We calculated Young's modulus, volume per atom, transverse speed of sound and elastic constant C11 for 12 crystals that contain antimony with MACE-MPA-0, using MACE. The table gives the results.

| crystal | structure | Young's modulus (GPa) | volume per atom (Å³) | transverse speed of sound (km/s) | C11 (GPa) |
|---|---|---|---|---|---|
| CsNa2Sb | Heusler | 13.9 | 32.98 | 1.2 | 32.2 |
| GaInSbAs | R3m | 57.8 | 30.18 | 2.0 | 83.9 |
| Cs2AgSbI6 | P4/mmm | 18.8 | 45.82 | 1.3 | 39.8 |
| Ga4SbAs3 | P-43m | 70.8 | 25.15 | 2.3 | 73.8 |
| CaZn2SbAs | P3m1 | 54.9 | 23.88 | 2.0 | 85.3 |
| Bi5Sb3 | R3m | 29.1 | 35.40 | 1.1 | 58.6 |
| BaCo2SbAsO8 | R3 | 70.6 | 14.90 | 2.3 | 128.6 |
| Cs2NbSbO6 | P4/mmm | 218.1 | 14.62 | 3.7 | 243.6 |
| GaIn2Sb2P | I-4m2 | 57.9 | 30.63 | 2.1 | 84.7 |
| AlGaIn2Sb4 | P-42m | 54.0 | 32.84 | 2.0 | 62.2 |
| Sc5NiSb3 | P6_3/mcm | 95.7 | 21.26 | 2.6 | 140.1 |
| LiAgSb2O6 | R32 | 116.8 | 11.83 | 2.6 | 251.5 |

A higher elastic constant C11 generally goes with a smaller volume per atom in this set. One exception is GaIn2Sb2P compared with Ga4SbAs3: its elastic constant C11 is higher (84.7 GPa against 73.8 GPa), but its volume per atom is larger (30.63 Å³ against 25.15 Å³). The elastic constant C11 ranges from 32.2 GPa for CsNa2Sb to 251.5 GPa for LiAgSb2O6. Of the crystals listed, 3 contain oxygen. Their mean elastic constant C11 is 207.9 GPa, compared with 73.4 GPa for the others.